PBEsol calculations in Quantum ESPRESSO 7.5 give the change in volume per atom, distance to the site's neighbours and maximum gap near the Fermi level of the 18 point defects in crystals that contain iodine listed here.

```
crystal      crystal structure                      defect  change in volume (%)  mean distance to neighbours (Å)  max. gap near the Fermi level (eV)
CuI                zinc blende  Se-doped, cell of 32 atoms                -1.953                           2.3120                                1.17
IClO                       R-3   F-doped, cell of 36 atoms                 3.817                           2.3154                                0.83
ZnCdAsI                    R3m  Al-doped, cell of 28 atoms                 0.726                           2.3788                                0.25
CaH12I2O6                 P321  Se-doped, cell of 42 atoms                -3.216                           2.4019                                2.18
LiIO3                     P6_3  Pb-doped, cell of 30 atoms                11.688                           2.4463                                2.13
K2PtI6                  P4/mnc  Br-doped, cell of 36 atoms                -0.533                           2.5234                                0.82
CsI3                      Pnma   S-doped, cell of 32 atoms                -0.046                           2.6342                                1.21
Cs2Mg2I3Br3                 Pm                    11.1% Te                -0.549                           2.8530                                2.33
BaIF                    P4/nmm   S-doped, cell of 24 atoms                 3.542                           2.9110                                2.94
Y2HSe2I                   Pmm2  Br-doped, cell of 24 atoms                 0.068                           2.9668                                0.22
RbIO3                      R3m                    14.3% Ba                -2.289                           3.0310                                2.19
RbPb2I5                 I4/mcm                      10% Se                -0.921                           3.0754                                1.71
Na3LiI4                  P-43m  Cd-doped, cell of 32 atoms                 2.216                           3.1000                                2.55
KI                   CsCl type  Te-doped, cell of 32 atoms                -0.236                           3.6466                                2.76
Cs4IClF2                  P4/m  Te-doped, cell of 32 atoms                 3.966                           3.7734                                2.72
RbI                  CsCl type  Cs-doped, cell of 32 atoms                 0.776                           3.8199                                3.43
BaI2                     P-62m                    16.7% Te                -0.583                           3.9110                                1.86
Cs2IF                   P4/mbm  Se-doped, cell of 32 atoms                -1.113                           4.0179                                2.28
```

Across this table, maximum gap near the Fermi level and change in volume per atom are not clearly related. The change in volume per atom is largest for Pb-doped LiIO3 and smallest for Se-doped CaH12I2O6, at 11.688 % and -3.216 %.